This table holds calculated mean nearest-neighbour distance, bulk modulus and density for 11 crystals of space group P2. The calculations used SevenNet-0 as implemented in SevenNet 0.13.0.

```
crystal	mean nearest-neighbour distance (Å)	bulk modulus (GPa)	density (g/cm³)
Zr2HfSi3O12	1.725	48	3.6
Na6BiSbO8	2.168	63	4.7
SnCO4	1.532	70	4.8
GeCO4	1.488	76	3.9
CdCuW2O8	1.919	80	7.4
SiCO4	1.451	90	2.9
YScNb2O8	1.982	128	4.9
YScTa2O8	1.983	144	6.8
Sc2TaNbO8	1.970	165	5.7
SiGe2SnO8	1.864	209	5.9
W5Mo3	2.703	291	15.5
```

Where the bulk modulus is higher, the density is usually higher too. SiCO4 runs against this: its bulk modulus is higher than that of Na6BiSbO8 (90 GPa against 63 GPa), yet its density is lower (2.9 g/cm³ against 4.7 g/cm³). Down the group, in the series SiCO4 90 GPa, GeCO4 76 GPa, SnCO4 70 GPa, the bulk modulus decreases step by step.